# Computed density of states near the Fermi level and work function for films that contain copper

The table lists the density of states near the Fermi level and work function of 7 films that contain copper. All values were calculated with PBE+D3(BJ) in GPAW 26.7.0. All structures had been relaxed with PBEsol before these calculations.

<table>
<tr><th>crystal</th><th>crystal structure</th><th>film</th><th>DOS within 0.2 eV of the Fermi level (states/eV per atom)</th><th>work function (eV)</th></tr>
<tr><td>CuBi(10-10)</td><td>NiAs type</td><td>15.0 Å</td><td>0.32</td><td>3.984</td></tr>
<tr><td>Cu3AuSn4(10-10)</td><td>P-3m1</td><td>3.6 Å</td><td>0.43</td><td>4.223</td></tr>
<tr><td>Al2Cu(110)</td><td>Pmmm</td><td>8.7 Å</td><td>0.41</td><td>4.247</td></tr>
<tr><td>CuAg2Sb(100)</td><td>Pmn2_1</td><td>9.2 Å</td><td>0.19</td><td>4.270</td></tr>
<tr><td>Cu2AuSn(001)</td><td>Cmcm</td><td>6.6 Å</td><td>0.38</td><td>4.389</td></tr>
<tr><td>CuO(101)</td><td>P4_2/mmc</td><td>7.6 Å</td><td>0.68</td><td>4.931</td></tr>
<tr><td>Cu2Au(001)</td><td>–</td><td>11 Å, Au at the surface</td><td>0.30</td><td>5.012</td></tr>
</table>

In this set, the density of states near the Fermi level and the work function seem to vary independently of each other. By density of states near the Fermi level, CuO(101) comes out on top with 0.68 states/eV per atom and CuAg2Sb(100) at the bottom with 0.19 states/eV per atom.